We calculated the density of states near the Fermi level and Fermi velocity of 9 crystals of space group P-6m2 with WC, using FLEUR, and the results are listed below. We did not relax the structures with the same method. They had already been relaxed with PBEsol. The mean atomic mass column is not computed by the method. It is fixed by the formula of each crystal.

```
crystal	DOS within 0.2 eV of the Fermi level (states/eV per atom)	mean Fermi velocity (×10⁵ m/s)	mean atomic mass (u)
Cu3Ru	0.8	4.45	72.9
ZrNbN2	0.4	4.33	53.0
VWC2	0.7	2.70	64.7
ZrMoN2	0.5	2.64	53.8
Al3Rh	0.5	5.31	46.0
HfMoN2	0.6	2.92	75.6
TiMoN2	0.6	2.70	43.0
CrFe3	1.3	2.74	54.9
NbAlC2	0.3	4.06	36.0
```

- Among these crystals, CrFe3 has the highest density of states near the Fermi level (1.3 states/eV per atom) and NbAlC2 the lowest (0.3 states/eV per atom).
- On the whole, a higher mean atomic mass goes with a higher density of states near the Fermi level in this table. Expect some exceptions.
- The tendency does not hold for HfMoN2 and CrFe3. The mean atomic mass of HfMoN2 is 75.6 u and that of CrFe3 is 54.9 u, but the density of states near the Fermi level of HfMoN2 (0.6 states/eV per atom) is lower than that of CrFe3 (1.3 states/eV per atom).
- Replacing one element by the next heavier member of its group gives no steady trend in density of states near the Fermi level: TiMoN2 0.6 states/eV per atom, ZrMoN2 0.5 states/eV per atom, HfMoN2 0.6 states/eV per atom.